The table lists the density of states near the Fermi level and net spin moment per atom of 11 crystals that contain boron, calculated with PBE in GPAW.

| crystal | DOS within 0.2 eV of the Fermi level (states/eV per atom) | net moment per atom (μB) |
|---|---|---|
| MnCoB2 (Pmn2_1) | 0.511 | 0.48 |
| Co3NiB2 (Fmm2) | 1.197 | 0.47 |
| ScVIr6B (F-43m) | 0.547 | 0.05 |
| NbMnB2 (Amm2) | 0.555 | 0.46 |
| TiCrMo2B4 (Amm2) | 0.534 | 0.06 |
| FeCoB2 (Pmc2_1) | 0.545 | 0.27 |
| FeNi3B2 (Fmm2) | 0.804 | 0.35 |
| AlFe2B2 (Cmmm) | 0.379 | 0.53 |
| LaNi2BO6 (R32) | 0.596 | 0.20 |
| CoNi3B2 (Fmm2) | 0.719 | 0.15 |
| Mn4AlGaB4 (C2/m) | 0.543 | 0.17 |

Sorting the crystals by net spin moment per atom leaves the density of states near the Fermi level without any clear order, so the two appear unrelated in this set.